Point defects in crystals that contain magnesium and their gap between filled and empty levels, defect formation energy and outward shift of the neighbours

The following table gathers calculated gap between filled and empty levels, defect formation energy and outward shift of the neighbours for 12 point defects in crystals that contain magnesium. The calculations were performed in VASP at the PBE level.

```
crystal	crystal structure	defect	gap between filled and empty levels (eV)	defect formation energy (eV)	mean outward shift of neighbours (Å)
Mg4ZnO5	R-3m	O vacancy (site 2 of 3), cell of 39 atoms	0.9	6.65	0.02
MgF2	Imma	F vacancy (3-fold site), cell of 23 atoms	0.5	6.60	0.03
Mg2TiO4	Imma	Mg-on-Ti antisite, cell of 28 atoms	0.0	6.32	0.09
Mg5Zn2O7	C2/m	O vacancy (next to 4 Mg and 2 Zn), cell of 41 atoms	2.5	5.29	-0.05
Mg3Zn2CdO6	P3m1	O vacancy (site 6 of 6), cell of 35 atoms	0.4	4.34	-0.11
Mg7Te6Se	R-3m	Te vacancy (site 2 of 3), cell of 41 atoms	0.0	2.85	0.12
MgGeSeS	R3m	S vacancy, cell of 27 atoms	1.0	2.52	-0.06
Mg3Zn5O8	Imm2	Zn-on-Mg antisite (site 2 of 3), cell of 32 atoms	1.5	2.47	0.02
MgPb3Se4	R-3m	Pb vacancy (site 2 of 2), cell of 31 atoms	0.0	2.07	0.04
MgO	rock salt	O vacancy, cell of 53 atoms	2.4	1.24	0.01
MgRh2O4	spinel	Rh vacancy, cell of 27 atoms	0.0	1.00	0.18
MgZn2O3	P3m1	Mg-on-Zn antisite (site 1 of 2), +0.75% biaxial strain in the (0001) plane, cell of 24 atoms	1.4	-2.42	-0.02
```

Taken as a whole, the table shows the gap between filled and empty levels decreasing as the outward shift of the neighbours increases, albeit not in every case. Compare the Zn-on-Mg antisite in Mg3Zn5O8 with the O vacancy in Mg3Zn2CdO6. With 0.02 Å against −0.11 Å, the Zn-on-Mg antisite in Mg3Zn5O8 has a larger outward shift of the neighbours, yet its gap between filled and empty levels of 1.5 eV is larger than the 0.4 eV of the O vacancy in Mg3Zn2CdO6. Those crystals that contain zinc, 5 in number, average 1.3 eV in gap between filled and empty levels, whereas the rest average 0.6 eV.

Each defect is treated as neutral, with its energy referred to the pure elements as the source or sink of atoms.